Listed here are 9 crystals that contain vanadium together with their Grüneisen parameter, heat capacity at 300 K and maximum zone-centre phonon frequency without LO shift, each value having been calculated at the r2SCAN level in VASP 6.6.1.

```
crystal	Grüneisen parameter at 300 K	isobaric heat capacity at 300 K (J/(K·mol of atoms))	max. phonon at Γ, no LO shift (cm⁻¹)
VAlO4 (Cmcm)	0.746	17	998.0
ScVO4 (Cmcm)	0.551	18	953.8
VAl (Cmmm)	1.489	22	339.7
V2Al (I4/mmm)	1.188	23	356.1
V2Ga (I4/mmm)	1.445	24	265.6
VSe (WC type)	1.727	24	302.6
VW (Fd-3m)	1.622	24	293.5
V3Mo (Fm-3m)	1.615	24	287.9
VPt (Pmma)	2.373	25	257.9
```

The maximum zone-centre phonon frequency without LO shift is highest for VAlO4, with 998.0 cm⁻¹, and lowest for VPt, with 257.9 cm⁻¹. As a rule, those crystals whose heat capacity at 300 K is higher have a maximum zone-centre phonon frequency without LO shift that is lower. Not every pair follows the trend. V2Al, whose heat capacity at 300 K is higher than that of VAl (23 J/(K·mol of atoms) versus 22 J/(K·mol of atoms)), has a maximum zone-centre phonon frequency without LO shift of 356.1 cm⁻¹, which is higher than the 339.7 cm⁻¹ found for VAl.